Listed below are 6 crystals of space group P31m together with their lattice parameter c, heat capacity at 300 K and volume per atom. These quantities were computed at the PET-OMAD-S level, and UPET was used for all calculations.

| crystal | c (Å) | isobaric heat capacity at 300 K (J/(K·mol of atoms)) | volume per atom (Å³) |
|---|---|---|---|
| AlB5N6 | 4.297 | 10 | 6.548 |
| Al6PN5 | 5.163 | 17 | 11.739 |
| Al6As5N | 6.296 | 21 | 20.129 |
| Al6P5N | 6.097 | 20 | 18.310 |
| Al5BN6 | 4.837 | 15 | 9.606 |
| Al6AsN5 | 5.197 | 17 | 11.974 |

Of all entries, Al6As5N shows the highest heat capacity at 300 K (21 J/(K·mol of atoms)) and AlB5N6 the lowest (10 J/(K·mol of atoms)). On the whole, crystals with a higher heat capacity at 300 K are found to have a larger volume per atom.